Substitution energy and maximum gap near the Fermi level of point defects in crystals that contain sulfur

The table lists the substitution energy and maximum gap near the Fermi level of 9 point defects in crystals that contain sulfur, as calculated with HSE06 in the unnamed plane-wave code.

```
crystal    crystal structure                      defect  substitution energy (eV)  max. gap near the Fermi level (eV)
Cu2HgGeS4             Pmn2_1  Ga-doped, cell of 32 atoms                    -0.183                                 1.0
Ag3AsS4               Pmn2_1  Te-doped, cell of 32 atoms                     0.471                                 1.3
PbS                rock salt  Ni-doped, cell of 32 atoms                     0.499                                 1.0
Cd5S4O                 I-4m2  Te-doped, cell of 30 atoms                     0.787                                 1.5
Cu3AsS4               Pmn2_1  Ni-doped, cell of 32 atoms                     1.082                                 0.8
GeS2                   I-42d  In-doped, cell of 48 atoms                     1.260                                 3.4
In2S3                   R-3c  Sb-doped, cell of 40 atoms                     2.718                                 0.7
ZnS              zinc blende  Mo-doped, cell of 32 atoms                     3.467                                 2.0
HgS              zinc blende   N-doped, cell of 32 atoms                     4.393                                 0.3
```

With 4.393 eV, the substitution energy of N-doped HgS is the highest in the table. That of Ga-doped Cu2HgGeS4, -0.183 eV, is the lowest. No consistent connection is found here between maximum gap near the Fermi level and substitution energy.

All defects are taken as neutral. Their energies are given for atoms exchanged with the pure elements.